Using VASP with r2SCAN, I obtained Fermi velocity and volume per atom for 10 crystals of space group Cmmm. These are listed in the table.

| crystal | mean Fermi velocity (×10⁵ m/s) | volume per atom (Å³) |
|---|---|---|
| CuRh | 3.656 | 13.04 |
| V3Ga | 3.250 | 13.60 |
| Mo2SiGe | 5.590 | 14.88 |
| Ti2AlGa | 3.684 | 15.74 |
| TiAl3 | 4.953 | 15.94 |
| TiW | 4.132 | 16.05 |
| TaAl3 | 5.860 | 16.15 |
| TaAg | 5.989 | 17.52 |
| AlIn | 14.797 | 21.21 |
| In3Ag | 11.939 | 23.46 |

In most cases I see a larger volume per atom go along with a higher Fermi velocity. This does not hold for Mo2SiGe and TiW. Although Mo2SiGe has the higher Fermi velocity (5.590 ×10⁵ m/s against 4.132 ×10⁵ m/s), its volume per atom of 14.88 Å³ is smaller than that of TiW, 16.05 Å³. I find the largest volume per atom for In3Ag (23.46 Å³) and the smallest for CuRh (13.04 Å³).